# Computed work function and density of states near the Fermi level of selected films with (110) faces

For this report I calculated the work function and density of states near the Fermi level of 20 films with (110) faces, using RPBE in VASP, and the results are gathered in the table below. Before these calculations, the structures were relaxed using a different method, PBEsol.

```
crystal        crystal structure                    film  work function (eV)  DOS within 0.2 eV of the Fermi level (states/eV per atom)
ZrTiS2(110)                 P4mm                   4.9 Å               3.194                                                       0.66
LaAu(110)              CsCl type                  21.0 Å               2.633                                                       0.92
GaBi(110)            zinc blende                   6.7 Å               4.037                                                       0.16
TiAlCoRh(110)               P4mm                   4.2 Å               4.423                                                       0.76
Al2CoIr(110)             Heusler                  12.4 Å               4.805                                                       0.41
FeNi(110)                 P4/mmm                   5.2 Å               4.487                                                       1.01
WMoN2(110)                  Pmm2                   9.1 Å               3.663                                                       0.66
ZnNi(110)                 P4/mmm                   5.7 Å               4.372                                                       0.42
TiNbSi4(110)                F222                   8.3 Å               4.015                                                       0.54
ScAl(110)              CsCl type                   7.1 Å               3.844                                                       1.02
Fe(110)                      bcc                   9.9 Å               4.647                                                       1.15
CoNiPd2(110)                Pmm2                   6.4 Å               4.845                                                       1.30
MnFePdSi(110)                  –  8 Å, Fe at the surface               4.456                                                       0.64
SrZn2Ag(110)              P4/mmm                   9.7 Å               2.833                                                       0.56
TiTaSi4(110)                F222                   8.3 Å               4.095                                                       0.54
TaC(110)               rock salt                   7.9 Å               3.821                                                       0.42
Mg2CdAu(110)             Heusler                   7.1 Å               3.892                                                       0.38
NiPtSi2(110)                P4mm                   9.2 Å               4.685                                                       0.23
MnFe2Co(110)                P4mm                   7.9 Å               4.606                                                       1.16
InFeCo2(110)             Heusler                   8.3 Å               4.339                                                       0.85
```

The density of states near the Fermi level ranges from 0.16 states/eV per atom for GaBi(110) up to 1.30 states/eV per atom for CoNiPd2(110). The work function and the density of states near the Fermi level do not appear to be related in any obvious way here. Taking the 5 crystals that contain iron on their own gives a mean density of states near the Fermi level of 0.96 states/eV per atom, while the rest of the table averages 0.60 states/eV per atom. With nearly equal work function, 3.844 eV for ScAl(110) and 3.821 eV for TaC(110), the two crystals still have a clearly different density of states near the Fermi level, 1.02 states/eV per atom and 0.42 states/eV per atom.